My calculations with MACE-MPA-0 in MACE gave the maximum zone-centre phonon frequency without LO shift and minimum optical phonon frequency of the 11 crystals of space group C2/c shown in the table.

| crystal | max. phonon at Γ, no LO shift (cm⁻¹) | min. optical phonon at Γ (cm⁻¹) |
|---|---|---|
| NaMgAlO3 | 869 | -136.2 |
| NaMgAlS3 | 522 | -133.6 |
| LiMgBO3 | 1242 | -107.9 |
| Na2TaNbO6 | 724 | 24.2 |
| GeSnO3 | 823 | 42.8 |
| CsBiO2 | 515 | 45.4 |
| TaP4 | 381 | 54.0 |
| NaBiO2 | 439 | 80.7 |
| Co2Ir | 238 | 106.7 |
| PdP2 | 417 | 138.9 |
| Ti3CN2 | 684 | 177.3 |

The maximum zone-centre phonon frequency without LO shift and the minimum optical phonon frequency mostly move in opposite directions: when the maximum zone-centre phonon frequency without LO shift is higher, the minimum optical phonon frequency is usually lower. I noticed at least one case that does not fit. With 684 cm⁻¹, the maximum zone-centre phonon frequency without LO shift of Ti3CN2 is higher than the 381 cm⁻¹ of TaP4, but the minimum optical phonon frequency of Ti3CN2 is higher, at 177.3 cm⁻¹ against 54.0 cm⁻¹. For the 3 crystals that contain magnesium, I got a mean minimum optical phonon frequency of -125.9 cm⁻¹, compared with 83.8 cm⁻¹ for all other crystals in the table. The maximum zone-centre phonon frequency without LO shift is almost equal for NaMgAlS3 (522 cm⁻¹) and CsBiO2 (515 cm⁻¹). Their minimum optical phonon frequency, however, differs clearly: -133.6 cm⁻¹ for NaMgAlS3 and 45.4 cm⁻¹ for CsBiO2. At the top of the range for minimum optical phonon frequency is Ti3CN2 with 177.3 cm⁻¹, and at the bottom is NaMgAlO3 with -136.2 cm⁻¹.

A note on reading the table: I wrote imaginary frequencies with a minus sign, so any negative value means the structure is unstable in this form.